### Calculated band gaps for crystals of four elements

I ran PBEsol calculations in Quantum ESPRESSO 7.5 for 13 crystals of four elements. The table gives their band gaps. Before these calculations, the structures were relaxed with PBE. Mean atomic mass needs no calculation here. The formula alone gives it.

```json
[
  {"crystal": "AlGaIn3Sb5", "structure": "P1", "band gap (eV)": 0.000, "mean atomic mass (u)": 105.00},
  {"crystal": "GaIn2Sb2P", "structure": "Imm2", "band gap (eV)": 0.000, "mean atomic mass (u)": 95.64},
  {"crystal": "GaInSbN", "structure": "P3m1", "band gap (eV)": 0.000, "mean atomic mass (u)": 80.08},
  {"crystal": "ZnCd3Se2S2", "structure": "Pm", "band gap (eV)": 0.489, "mean atomic mass (u)": 78.08},
  {"crystal": "Al3NiPtRu", "structure": "P4mm", "band gap (eV)": 0.000, "mean atomic mass (u)": 72.63},
  {"crystal": "KNa2SbBr6", "structure": "P4/m", "band gap (eV)": 0.746, "mean atomic mass (u)": 68.63},
  {"crystal": "NbFePb2O6", "structure": "Pmm2", "band gap (eV)": 0.634, "mean atomic mass (u)": 65.91},
  {"crystal": "Al3NiRhRu", "structure": "P4mm", "band gap (eV)": 0.000, "mean atomic mass (u)": 57.27},
  {"crystal": "BaHfFe2O6", "structure": "R3", "band gap (eV)": 0.957, "mean atomic mass (u)": 52.35},
  {"crystal": "Ca2TiSnO6", "structure": "P4/mmm", "band gap (eV)": 1.772, "mean atomic mass (u)": 34.27},
  {"crystal": "SiGeN2O", "structure": "Cm", "band gap (eV)": 3.416, "mean atomic mass (u)": 28.95},
  {"crystal": "ScAl2BN4", "structure": "Pm", "band gap (eV)": 3.084, "mean atomic mass (u)": 20.72},
  {"crystal": "NiH4Cl2O2", "structure": "C2/m", "band gap (eV)": 0.868, "mean atomic mass (u)": 18.40}
]
```

3 crystals in the table contain nitrogen. Their mean band gap is 2.167 eV, against 0.547 eV for the others. Crystals with a higher mean atomic mass mostly have a smaller band gap. It is a tendency, not a strict rule.

ZnCd3Se2S2 and Al3NiRhRu go against this. ZnCd3Se2S2 has the higher mean atomic mass, 78.08 u against 57.27 u. Yet its band gap is larger, 0.489 eV against 0.000 eV. Another exception is Ca2TiSnO6 compared with NiH4Cl2O2. Ca2TiSnO6 has the higher mean atomic mass, at 34.27 u against 18.40 u. Its band gap is nonetheless larger, at 1.772 eV against 0.868 eV for NiH4Cl2O2.